This page collects the calculated band gap and effective electron mass of 11 crystals of space group Fd-3m, obtained with r2SCAN in VASP 6.6.1.

| crystal | band gap (eV) | electron mass (mₑ) |
|---|---|---|
| Sn3N4 | 0.93 | 0.1 |
| Y2Ge2O7 | 4.05 | 0.3 |
| Sc2Sn2O7 | 3.57 | 0.4 |
| SnS2 | 1.54 | 0.4 |
| Sc2Hf2O7 | 2.87 | 0.7 |
| AgNbO3 | 1.29 | 0.5 |
| Lu2Zr2O7 | 2.81 | 0.6 |
| V2Si2O7 | 1.51 | 1.5 |
| In2Si2O7 | 2.65 | 0.3 |
| La2Zr2O7 | 4.53 | 1.1 |
| Sc2Ti2O7 | 2.81 | 1.2 |

In this table, effective electron mass and band gap show no clear relation. La2Zr2O7 tops the table in band gap with 4.53 eV, while Sn3N4 is at the bottom with 0.93 eV.